This table holds calculated values of mean nearest-neighbour distance, maximum zone-centre phonon frequency without LO shift, density of states near the Fermi level and density for 16 crystals that contain selenium. The calculations used PBE and were run in CP2K.

| crystal | structure | mean nearest-neighbour distance (Å) | max. phonon at Γ, no LO shift (cm⁻¹) | DOS within 0.2 eV of the Fermi level (states/eV per atom) | density (g/cm³) |
|---|---|---|---|---|---|
| HfRuSe4 | P4/mmm | 2.709 | 209.1 | 0.35 | 7.804 |
| TaWSe8 | P422 | 2.647 | 221.5 | 0.35 | 7.114 |
| Zn2PbSe2S | P-3m1 | 2.736 | 211.3 | 0.07 | 6.723 |
| LiAuSe | P4/mmm | 2.538 | 265.1 | 0.33 | 6.638 |
| Ni2SeS | P-6m2 | 2.431 | 224.0 | 0.68 | 6.510 |
| CdSnTeSe | C2 | 2.890 | 126.1 | 0.21 | 6.230 |
| TaAsSe4 | Cmmm | 2.591 | 225.0 | 0.28 | 6.222 |
| LaTiSeO2 | P4/mmm | 2.298 | 384.9 | 0.36 | 5.944 |
| CaCu2PbSe4 | P4/mmm | 2.653 | 207.9 | 0.33 | 5.891 |
| WSe3 | ReO3 type | 2.472 | 228.4 | 0.71 | 5.782 |
| CdSnSeS | P4/mmm | 2.877 | 142.5 | 0.18 | 5.762 |
| TiGeSe4 | Cmmm | 2.556 | 248.2 | 0.48 | 5.021 |
| BaCaCu2Se4 | P4/mmm | 2.675 | 209.9 | 0.31 | 4.922 |
| LiAgSe | P4/mmm | 2.566 | 259.7 | 0.18 | 4.418 |
| HfMoSe5 | I4mm | 2.426 | 300.8 | 0.64 | 3.906 |
| Nb2Se5 | I4/mmm | 2.460 | 299.9 | 0.55 | 3.411 |

The table shows a tendency for the mean nearest-neighbour distance to drop as the maximum zone-centre phonon frequency without LO shift rises. LiAgSe and Ni2SeS go against this tendency. LiAgSe has the higher maximum zone-centre phonon frequency without LO shift (259.7 cm⁻¹ against 224.0 cm⁻¹), yet its mean nearest-neighbour distance, 2.566 Å, is larger than that of Ni2SeS, 2.431 Å. The comparison of Zn2PbSe2S with CaCu2PbSe4 gives one more exception. With 211.3 cm⁻¹, the maximum zone-centre phonon frequency without LO shift of Zn2PbSe2S is higher than the 207.9 cm⁻¹ of CaCu2PbSe4, but the mean nearest-neighbour distance of Zn2PbSe2S is larger, 2.736 Å against 2.653 Å.

These results say nothing about whether every crystal here can be made. Some of them exist only on paper.